# Computed formation energy and mean nearest-neighbour distance in crystals of four elements

We calculated the formation energy and mean nearest-neighbour distance of 14 crystals of four elements with r2SCAN+D3(BJ) in VASP 6.6.1 and give the results in the table.

\begin{tabular}{lrr}
\hline
crystal & formation energy (eV/atom) & mean nearest-neighbour distance (Å) \\
\hline
ZnGa2SnO6 (P-6m2) & -1.583 & 1.968 \\
Zn3Cu2Cl2O4 (I4/mmm) & -0.852 & 2.117 \\
V2WSe4S2 (P3m1) & -0.860 & 2.456 \\
Mg3CdSe2S2 (Cmm2) & -1.373 & 2.486 \\
VSnSe2S2 (P3m1) & -0.659 & 2.518 \\
W3MoTe4S4 (P3m1) & -0.508 & 2.521 \\
VMo3Te5S3 (Pm) & -0.516 & 2.536 \\
ReWTe2S2 (P-6m2) & -0.203 & 2.556 \\
Ga3SbTe4Se2 (Pm) & -0.290 & 2.611 \\
ZrSn3Se4S4 (P-3m1) & -0.820 & 2.631 \\
TaW3Te5Se3 (Pm) & -0.334 & 2.640 \\
Sb2AsTeSe (C2/m) & -0.108 & 2.660 \\
Hf2Sn2Te5S3 (Pm) & -0.742 & 2.677 \\
BiSbTeSe2 (Cm) & -0.311 & 2.910 \\
\hline
\end{tabular}

The formation energy ranges from -1.583 eV/atom for ZnGa2SnO6 up to -0.108 eV/atom for Sb2AsTeSe. On the whole, the mean nearest-neighbour distance rises with the formation energy: where the formation energy is higher, the mean nearest-neighbour distance tends to be larger too. One case against the tendency: ReWTe2S2 has a formation energy of -0.203 eV/atom and Hf2Sn2Te5S3 one of -0.742 eV/atom, but the mean nearest-neighbour distance of ReWTe2S2 (2.556 Å) is smaller than that of Hf2Sn2Te5S3 (2.677 Å). Taking only the 8 crystals that contain tellurium, the mean formation energy comes to -0.377 eV/atom, against -1.024 eV/atom for the remaining ones.